# Calculated shear modulus and transverse speed of sound for crystals of space group Pmn2_1

Here are 8 crystals of space group Pmn2_1 with their shear modulus and transverse speed of sound. The values come from PET-OMat-S calculations run in UPET.

```
crystal    shear modulus (GPa)  transverse speed of sound (km/s)
FeMoAs2                     68                             2.901
V3O2F4                      47                             3.441
In6FeOs                     45                             2.280
Ga2SbAs                     33                             2.516
MgCu2SiS4                   30                             2.971
BaCaH4                      20                             2.464
MgAg2SiS4                   18                             2.210
MgAu2SiS4                    8                             1.262
```

The highest transverse speed of sound here belongs to V3O2F4, at 3.441 km/s. The lowest transverse speed of sound belongs to MgAu2SiS4, at 1.262 km/s. Crystals with a higher shear modulus mostly have a higher transverse speed of sound as well, though not in every case. One exception is In6FeOs compared with MgCu2SiS4: the shear modulus of In6FeOs is higher (45 GPa against 30 GPa), but its transverse speed of sound is lower, at 2.280 km/s against 2.971 km/s. Going down the group in MgCu2SiS4 2.971 km/s, MgAg2SiS4 2.210 km/s, MgAu2SiS4 1.262 km/s, the transverse speed of sound falls with each step.